## Maximum gap near the Fermi level and maximum atomic spin moment in point defects in crystals that contain silicon, calculated values

We tabulate the maximum gap near the Fermi level and maximum atomic spin moment for 8 point defects in crystals that contain silicon. Every entry was calculated. The method is PBE, and the program is GPAW. The crystal structures were relaxed beforehand with PBEsol.

| crystal | crystal structure | defect | max. gap near the Fermi level (eV) | max. spin moment of an atom (μB) |
|---|---|---|---|---|
| Si7Ge | P-43m | Si interstitial, cell of 33 atoms | 0.43 | 0.000 |
| Si3N4 | I-43d | N vacancy, cell of 27 atoms | 1.88 | 0.100 |
| GeSiC2 | P3m1 | H interstitial, cell of 37 atoms | 1.82 | 0.144 |
| Tl2SiF6 | Fm-3m | Pb-doped, cell of 36 atoms | 3.91 | 0.213 |
| BaSi6N8 | Imm2 | 12.5% C | 2.00 | 0.215 |
| Si2GeO6 | C2 | 16.7% N | 3.15 | 0.304 |
| HfSi2GeO8 | I-4 | Si vacancy (site 1 of 2), cell of 23 atoms | 2.73 | 0.420 |
| Si3GeO8 | P-4 | Si vacancy (site 2 of 2), cell of 23 atoms | 3.54 | 0.503 |

The maximum gap near the Fermi level mostly grows with the maximum atomic spin moment. A few crystals may break this pattern. Compare the Si vacancy in HfSi2GeO8 with Pb-doped Tl2SiF6. The maximum atomic spin moment is larger for the Si vacancy in HfSi2GeO8, at 0.420 μB against 0.213 μB. The maximum gap near the Fermi level of the Si vacancy in HfSi2GeO8, 2.73 eV, is nevertheless smaller than that of Pb-doped Tl2SiF6, 3.91 eV.